I ran SevenNet-l3i5 calculations in SevenNet for 11 crystals of four elements. The table gives their elastic constant C13, elastic constant C33 and Poisson's ratio. The mean atomic mass was not calculated. It is read off from the formula of each crystal.

```
crystal              C13 (GPa)  C33 (GPa)  mean atomic mass (u)  Poisson's ratio
Ba2NbFeO6 (P4/mmm)        89.0        193                    52            0.255
Al3Ga2In2P7 (I-4m2)       52.5        106                    48            0.270
Pb3TeSeS (P3m1)           34.8         62                   143            0.290
LuAl2GaO6 (R3)            99.7        285                    39            0.297
SnPbBi2O6 (R-3)           27.5         97                    84            0.298
LuY2ScO6 (P-6m2)          96.4        200                    49            0.308
MgZnGe2O6 (R3)            78.5        255                    33            0.309
SrAl2Ge2O8 (P-3)          45.7        119                    32            0.313
LaAlPbO4 (I4mm)          112.7        176                    62            0.349
Hf4CrCN4 (R3m)           170.2        283                    83            0.361
InCoAu2Bi (P3m1)          21.1         31                   155            0.393
```

InCoAu2Bi comes out with the highest Poisson's ratio, 0.393. At the other end is Ba2NbFeO6, with 0.255. Mean atomic mass and Poisson's ratio don't seem to be related here in any clear way. SnPbBi2O6 and Hf4CrCN4 have nearly the same mean atomic mass, 84 u and 83 u. Their Poisson's ratio differs clearly, 0.298 against 0.361.